Point defects in crystals that contain indium: substitution energy, distance to the site's neighbours, maximum gap near the Fermi level and change in volume per atom

The following data cover 8 point defects in crystals that contain indium. Their substitution energy, distance to the site's neighbours, maximum gap near the Fermi level and change in volume per atom were calculated with r2SCAN, using the unnamed plane-wave code.

```json
[
  {"crystal": "AgInTe2", "crystal structure": "I-42d", "defect": "P-doped, cell of 32 atoms", "substitution energy (eV)": 1.2, "mean distance to neighbours (Å)": 2.477, "max. gap near the Fermi level (eV)": 0.6, "change in volume (%)": -2.405},
  {"crystal": "Sc3InN4", "crystal structure": "C2/m", "defect": "Sn-doped, cell of 48 atoms", "substitution energy (eV)": 0.8, "mean distance to neighbours (Å)": 2.236, "max. gap near the Fermi level (eV)": 1.2, "change in volume (%)": -0.299},
  {"crystal": "YScInN3", "crystal structure": "Imm2", "defect": "Sn-doped, cell of 54 atoms", "substitution energy (eV)": 1.3, "mean distance to neighbours (Å)": 2.295, "max. gap near the Fermi level (eV)": 1.6, "change in volume (%)": -0.149},
  {"crystal": "Al3In4Sb7", "crystal structure": "Cm", "defect": "Bi-doped, cell of 42 atoms", "substitution energy (eV)": 0.4, "mean distance to neighbours (Å)": 2.868, "max. gap near the Fermi level (eV)": 0.7, "change in volume (%)": 0.396},
  {"crystal": "AlGa3In2As6", "crystal structure": "P3m1", "defect": "Mg-doped, cell of 48 atoms", "substitution energy (eV)": 0.5, "mean distance to neighbours (Å)": 2.561, "max. gap near the Fermi level (eV)": 0.4, "change in volume (%)": 0.473},
  {"crystal": "In2O3", "crystal structure": "R-3c", "defect": "Sn-doped, cell of 40 atoms", "substitution energy (eV)": 0.7, "mean distance to neighbours (Å)": 2.110, "max. gap near the Fermi level (eV)": 1.6, "change in volume (%)": 0.586},
  {"crystal": "NaSrIn3P4", "crystal structure": "P-43m", "defect": "Cd-doped, cell of 36 atoms", "substitution energy (eV)": 0.9, "mean distance to neighbours (Å)": 2.539, "max. gap near the Fermi level (eV)": 0.4, "change in volume (%)": 1.354},
  {"crystal": "Ga2InP3", "crystal structure": "Cm", "defect": "Sn-doped, −3.6% biaxial strain in the (11-20) plane, cell of 24 atoms", "substitution energy (eV)": 2.3, "mean distance to neighbours (Å)": 2.584, "max. gap near the Fermi level (eV)": 0.3, "change in volume (%)": 2.067}
]
```

There is a general tendency for a larger maximum gap near the Fermi level to be accompanied by a smaller distance to the site's neighbours. Compare Bi-doped Al3In4Sb7 with Cd-doped NaSrIn3P4: the maximum gap near the Fermi level is 0.7 eV for Bi-doped Al3In4Sb7 and 0.4 eV for Cd-doped NaSrIn3P4, so larger for Bi-doped Al3In4Sb7, whereas the distance to the site's neighbours of Bi-doped Al3In4Sb7, 2.868 Å, is larger than that of Cd-doped NaSrIn3P4, 2.539 Å. The defects considered carry no charge, and their energies assume that atoms are exchanged with the pure elements.